## Films that contain cobalt: surface energy and mean nearest-neighbour distance

I calculated the surface energy and mean nearest-neighbour distance of 15 films that contain cobalt with MEAM, using LAMMPS, and collected the results in the following table.

<table>
<tr><th>crystal</th><th>crystal structure</th><th>film</th><th>surface energy (J/m²)</th><th>mean nearest-neighbour distance (Å)</th></tr>
<tr><td>Al7Co(110)</td><td>P2/m</td><td>9.6 Å</td><td>0.67</td><td>2.59</td></tr>
<tr><td>Al6Co(010)</td><td>Immm</td><td>9.4 Å</td><td>1.04</td><td>2.64</td></tr>
<tr><td>CoCu3(11-20)</td><td>R-3m</td><td>7.5 Å</td><td>1.54</td><td>2.46</td></tr>
<tr><td>CoCu2(110)</td><td>I4/mmm</td><td>6.9 Å</td><td>1.57</td><td>2.47</td></tr>
<tr><td>CoCu(10-10)</td><td>P-3m1</td><td>6.5 Å</td><td>1.59</td><td>2.46</td></tr>
<tr><td>MnCo3(110)</td><td>Pmmm</td><td>8.1 Å</td><td>1.74</td><td>2.45</td></tr>
<tr><td>FeCoNi2(110)</td><td>Pmm2</td><td>4.1 Å</td><td>1.80</td><td>2.43</td></tr>
<tr><td>CoPd(10-10)</td><td>R-3m</td><td>5.4 Å</td><td>2.00</td><td>2.55</td></tr>
<tr><td>Fe3CoNi2(010)</td><td>C2/m</td><td>5.4 Å</td><td>2.13</td><td>2.45</td></tr>
<tr><td>Co6Pd(100)</td><td>C2/m</td><td>3.9 Å</td><td>2.18</td><td>2.38</td></tr>
<tr><td>Co4Pd3(100)</td><td>C2/m</td><td>10.4 Å</td><td>2.20</td><td>2.55</td></tr>
<tr><td>Fe2CoNi(100)</td><td>Imm2</td><td>3.7 Å</td><td>2.23</td><td>2.41</td></tr>
<tr><td>Fe3Co(010)</td><td>Cmmm</td><td>4.0 Å</td><td>2.29</td><td>2.40</td></tr>
<tr><td>Fe5Co(010)</td><td>Cmmm</td><td>4.0 Å</td><td>2.31</td><td>2.41</td></tr>
<tr><td>FeCo(110)</td><td>CsCl type</td><td>8.0 Å</td><td>2.46</td><td>2.43</td></tr>
</table>

- I found that a larger mean nearest-neighbour distance usually went together with a lower surface energy.
- An exception to this was Co4Pd3(100): its mean nearest-neighbour distance (2.55 Å) was larger than that of MnCo3(110) (2.45 Å), but its surface energy (2.20 J/m²) was higher than that of MnCo3(110) (1.74 J/m²).
- FeCo(110) and Co6Pd(100) likewise went against the tendency. In our results FeCo(110) showed the larger mean nearest-neighbour distance (2.43 Å versus 2.38 Å) together with a higher surface energy (2.46 J/m² versus 2.18 J/m²).